Band gap, density and volume per atom of crystals that contain silver

For 16 crystals that contain silver, the table gives the band gap, density and volume per atom. These are calculated values, obtained with vdW-DF3-opt1 in Quantum ESPRESSO. Note the difference in origin: the mean atomic mass follows from the formula, while the other values were calculated.

| crystal | structure | band gap (eV) | mean atomic mass (u) | density (g/cm³) | volume per atom (Å³) |
|---|---|---|---|---|---|
| InAg5 | P-62m | 0.00 | 109.0 | 10.285 | 17.60 |
| AlAgTe2 | P3m1 | 0.00 | 97.5 | 6.087 | 26.60 |
| CdAgAuSiSe4 | I-4 | 0.00 | 95.2 | 6.261 | 25.24 |
| NiAgSn | I4/mmm | 0.00 | 95.1 | 9.191 | 17.18 |
| LiAgB2Te4 | I-4 | 1.50 | 80.9 | 5.756 | 23.33 |
| CdCuAgSiSe4 | I-4 | 0.18 | 78.5 | 5.513 | 23.64 |
| Al2GaAg3Se6 | C2 | 0.30 | 76.8 | 5.223 | 24.41 |
| AlAgSe2 | P-4m2 | 0.64 | 73.2 | 4.997 | 24.32 |
| Cu2AgPSe4 | I-42m | 0.00 | 72.7 | 5.617 | 21.50 |
| Ag3SbO4 | P-43n | 0.00 | 63.7 | 6.997 | 15.11 |
| Ag6SbAsO8 | P23 | 0.00 | 60.7 | 6.834 | 14.76 |
| AgGaS2 | R3m | 0.55 | 60.4 | 5.327 | 18.84 |
| Ag3AsO4 | P-43n | 0.00 | 57.8 | 6.689 | 14.35 |
| LiAgB2Se4 | I-4 | 1.93 | 56.5 | 5.201 | 18.05 |
| AgPN2 | I-42d | 1.96 | 41.7 | 6.301 | 10.99 |
| LiAgB2O4 | I-4 | 2.63 | 25.1 | 4.913 | 8.47 |

Of all the crystals in the table, AlAgTe2 has the largest volume per atom, 26.60 Å³, and LiAgB2O4 the smallest, 8.47 Å³. On the whole, the mean atomic mass is higher where the volume per atom is larger, although this is a tendency and not a strict rule.

Al2GaAg3Se6 and InAg5 go against the tendency. Although the volume per atom of Al2GaAg3Se6 is larger (24.41 Å³ versus 17.60 Å³), its mean atomic mass is lower than that of InAg5 (76.8 u versus 109.0 u). Splitting the table in two, we find a mean volume per atom of 13.17 Å³ for the 4 crystals that contain oxygen and of 20.98 Å³ for the rest.